Computed work function and density of states near the Fermi level of films with (010) faces

Listed below are 7 films with (010) faces together with their work function and density of states near the Fermi level. These quantities were computed with PW91, and the calculations were run in VASP. The crystal structures used in these calculations had previously been relaxed with PBEsol.

```
crystal        crystal structure                     film  work function (eV)  DOS within 0.2 eV of the Fermi level (states/eV per atom)
Pd3Ir(010)                P2_1/m                    5.8 Å                5.20                                                       1.86
TiNbGe2(010)                Cmmm                    4.7 Å                3.78                                                       0.69
CoNi2Pt2(010)               Imm2                    7.2 Å                5.21                                                       1.42
Co2W2BP(010)              Pmn2_1                   17.5 Å                5.00                                                       0.75
Ta3Nb2V(010)                   –   14 Å, V at the surface                4.50                                                       1.50
TaNb(010)                      –  14 Å, Nb at the surface                4.65                                                       1.29
TiSi(010)                   Cmmm                   12.4 Å                3.60                                                       0.68
```

As a rule, though with some deviations, the crystals whose density of states near the Fermi level is higher are also those whose work function is larger. Ta3Nb2V(010) and Co2W2BP(010) do not follow the tendency. The density of states near the Fermi level is 1.50 states/eV per atom for Ta3Nb2V(010) and 0.75 states/eV per atom for Co2W2BP(010), so higher for Ta3Nb2V(010), while the work function of Ta3Nb2V(010) (4.50 eV) is smaller than that of Co2W2BP(010) (5.00 eV).